This section collects band gaps for 6 crystals that contain aluminium. The values are results of PBEsol calculations carried out with FLEUR MaX-R8.1. Structural relaxation had been done separately, with r2SCAN, prior to the calculations reported here. The mean atomic mass requires no calculation of the crystal. It is obtained from the formula alone.

| crystal | band gap (eV) | mean atomic mass (u) |
|---|---|---|
| Al3In3WO12 (R3) | 2.79 | 42 |
| AlGeP (P3m1) | 0.63 | 44 |
| YSc2AlN4 (C2/m) | 0.28 | 33 |
| Hf2AlC (P6_3/mmc) | 0.00 | 99 |
| Nb3Al2Mo3 (R32) | 0.00 | 78 |
| AlIr (Pnma) | 0.00 | 110 |

The mean atomic mass and the band gap tend to move in opposite directions: a higher mean atomic mass usually comes with a smaller band gap. Not every pair follows the rule. For Al3In3WO12 the mean atomic mass is 42 u and for YSc2AlN4 it is 33 u, yet the band gap of Al3In3WO12 (2.79 eV) is larger than that of YSc2AlN4 (0.28 eV).